The table below lists the band gaps of 6 crystals of space group P-6m2 that contain sulfur, as calculated with r2SCAN in GPAW 26.7.0. The atomic positions and cell shapes had been optimized beforehand with PBE. The column for mean atomic mass follows from the formula of each crystal and does not depend on the calculations.

```
crystal	band gap (eV)	mean atomic mass (u)
ZrMoCS	0.0	57.81
AlGaIn2S6	0.6	51.87
Pb6TeSe4S	1.1	143.23
Lu2Se2S	1.3	107.99
TiMoCS	0.0	46.97
Y2Se2S	1.2	73.56
```

A higher mean atomic mass is usually accompanied by a larger band gap in this table. Not every crystal fits. ZrMoCS has a higher mean atomic mass than AlGaIn2S6 (57.81 u against 51.87 u), but a smaller band gap (0.0 eV against 0.6 eV). For the 3 crystals that contain selenium, the band gap averages 1.2 eV. The other crystals have a mean value of 0.2 eV.